Maximum atomic spin moment and formation energy of crystals of four elements

In this section we compare 8 crystals of four elements. With PBE in VASP, we calculate their maximum atomic spin moment and formation energy, which the table lists. Unlike the other columns, the mean atomic mass is not a calculated result but follows from the formula. Whether all of these crystals can be made is a question these calculations do not answer, and some of them exist only on paper.

```
crystal      structure  max. spin moment of an atom (μB)  mean atomic mass (u)  formation energy (eV/atom)
La2NiSiO6       P4/mmm                              0.51                    46                      -2.627
CoPt7GeSn3          Pm                              0.57                   154                      -0.268
Sr3Tl2Co8Sn       Pnnm                              1.67                    90                       0.148
SrHfTi2O6          R32                              0.65                    46                      -2.929
Y2MnAl9Ir2        Cmcm                              2.31                    61                      -0.689
Co2SeI2O          P4mm                              0.92                    78                      -0.276
HfFeCu6Sb4        I4mm                              2.70                    92                       0.049
TiTa8AlC6        P-6m2                              0.27                   100                      -0.572
```

Most crystals follow one pattern here: the higher the formation energy, the higher the mean atomic mass. Sr3Tl2Co8Sn does not follow this trend. Its formation energy is higher than that of CoPt7GeSn3 (0.148 eV/atom against -0.268 eV/atom), but its mean atomic mass is lower (90 u against 154 u). For the formation energy, we find a mean of -1.944 eV/atom among the 3 crystals that contain oxygen and a mean of -0.266 eV/atom among the others.